A table of density of states near the Fermi level and Fermi velocity for crystals of three elements

The following table gives calculated values for the density of states near the Fermi level and Fermi velocity of 9 crystals of three elements. The calculations were carried out in SIESTA with PBE. We should point out that the mean atomic mass is simply obtained from the formula and was not calculated.

\begin{tabular}{lrrrr}
\hline
crystal & structure & DOS within 0.2 eV of the Fermi level (states/eV per atom) & mean atomic mass (u) & mean Fermi velocity (×10⁵ m/s) \\
\hline
Li2GaAu & F-43m & 0.30 & 70.1 & 10.38 \\
CaInAu2 & Heusler & 0.38 & 137.2 & 9.56 \\
Cu2SeO & P-4m2 & 0.44 & 55.5 & 4.68 \\
AlCu2Ir & P4/mmm & 0.55 & 86.6 & 4.29 \\
MnNi2Ge & Heusler & 0.64 & 61.2 & 4.20 \\
TaCu2Ir & P4/mmm & 0.93 & 125.1 & 3.58 \\
FeSiAs & half-Heusler & 0.78 & 53.0 & 3.42 \\
MnCo2Pd & P4mm & 0.68 & 69.8 & 3.20 \\
AlCoNi & P3m1 & 0.98 & 48.2 & 2.25 \\
\hline
\end{tabular}

- When we compare density of states near the Fermi level and Fermi velocity, we find that they tend to move in opposite directions: a higher density of states near the Fermi level mostly goes with a lower Fermi velocity.
- The tendency does not hold for every pair. Compare TaCu2Ir and MnCo2Pd: TaCu2Ir has the higher density of states near the Fermi level (0.93 states/eV per atom against 0.68 states/eV per atom), while its Fermi velocity is higher (3.58 ×10⁵ m/s against 3.20 ×10⁵ m/s).
- Of the crystals in the table, AlCoNi has the highest density of states near the Fermi level, 0.98 states/eV per atom, and Li2GaAu has the lowest, 0.30 states/eV per atom.